Calculated outward shift of the neighbours, gap between filled and empty levels and defect formation energy for point defects in crystals that contain oxygen

Using the unnamed code with r2SCAN, we computed the outward shift of the neighbours, gap between filled and empty levels and defect formation energy of 20 point defects in crystals that contain oxygen. The table summarizes the results.

\begin{tabular}{lrrrrr}
\hline
crystal & crystal structure & defect & mean outward shift of neighbours (Å) & gap between filled and empty levels (eV) & defect formation energy (eV) \\
\hline
SrTa2O6 & P4/mmm & Sr vacancy, cell of 35 atoms & 0.07 & 0.00 & 10.12 \\
LiAlO2 & R-3m & Al vacancy, cell of 63 atoms & 0.10 & 0.03 & 12.66 \\
BaAg2O2 & I4\_1/amd & Ba vacancy, cell of 29 atoms & 0.48 & 0.04 & 6.85 \\
Nb2O5 & – & O vacancy (site 4 of 5), sheet, cell of 27 atoms & 0.29 & 0.04 & 5.15 \\
LuScTa2O8 & C2 & Ta vacancy (site 2 of 2), cell of 23 atoms & 0.14 & 0.16 & 17.73 \\
Al2GaInO6 & R3 & Al vacancy (site 2 of 2), cell of 39 atoms & 0.20 & 0.23 & 12.67 \\
GaInO3 & R-3 & In vacancy, cell of 39 atoms & 0.12 & 0.34 & 8.69 \\
Ca3GeO & Imma & O vacancy, cell of 29 atoms & 0.05 & 0.52 & 7.30 \\
NaTi2BiO6 & R3 & Ti vacancy (6-fold site), cell of 29 atoms & 0.28 & 0.74 & 13.61 \\
TaAlO4 & Pbcn & O vacancy (next to 1 Al and 2 Ta), cell of 47 atoms & -0.01 & 0.82 & 6.98 \\
LaYO3 & R32 & O vacancy (site 1 of 2), cell of 39 atoms & 0.04 & 0.99 & 7.02 \\
Zn2SnO4 & spinel & O vacancy, cell of 27 atoms & 0.05 & 1.06 & 2.97 \\
CaCl2O4 & – & Cl vacancy, sheet, cell of 27 atoms & -0.38 & 1.16 & 0.88 \\
Ti2SiGeO8 & Immm & O vacancy (next to 1 Ge, 1 Si and 1 Ti), cell of 35 atoms & 0.01 & 1.17 & 4.75 \\
GeSnO4 & Cmmm & Sn-on-Ge antisite, cell of 24 atoms & 0.11 & 2.19 & -0.06 \\
K2Ge2Pb2O7 & P-3 & O vacancy (4-fold site), cell of 25 atoms & -0.10 & 2.28 & 3.58 \\
Mg2ZnO3 & P2/m & O vacancy (site 4 of 4), cell of 47 atoms & -0.04 & 2.50 & 6.20 \\
SnO2 & P3\_221 & O vacancy, cell of 26 atoms & -0.26 & 2.52 & 0.17 \\
SiGeSn2O8 & P2 & Ge-on-Si antisite, cell of 48 atoms & 0.08 & 2.90 & 3.00 \\
K2CO3 & C2/c & O vacancy (site 2 of 2), cell of 35 atoms & -0.31 & 3.25 & 4.85 \\
\hline
\end{tabular}

The highest defect formation energy in the table belongs to the Ta vacancy in LuScTa2O8 (17.73 eV), the lowest to the Sn-on-Ge antisite in GeSnO4 (-0.06 eV). As the gap between filled and empty levels rises, the defect formation energy mostly drops, though not in every case. The Ti vacancy in NaTi2BiO6 runs against this trend: its gap between filled and empty levels is larger than that of the Ba vacancy in BaAg2O2 (0.74 eV against 0.04 eV), yet its defect formation energy, at 13.61 eV, is higher than the 6.85 eV of the Ba vacancy in BaAg2O2. Here too the tendency fails, for the O vacancy in Mg2ZnO3 and the O vacancy in Zn2SnO4. The O vacancy in Mg2ZnO3 has the larger gap between filled and empty levels (2.50 eV against 1.06 eV), and still its defect formation energy is higher (6.20 eV against 2.97 eV for the O vacancy in Zn2SnO4). For the 4 crystals that contain tin, the mean defect formation energy is 1.52 eV, compared with 8.06 eV for all other entries.

All defects are taken as neutral. Their energies refer to atoms exchanged with the pure elements.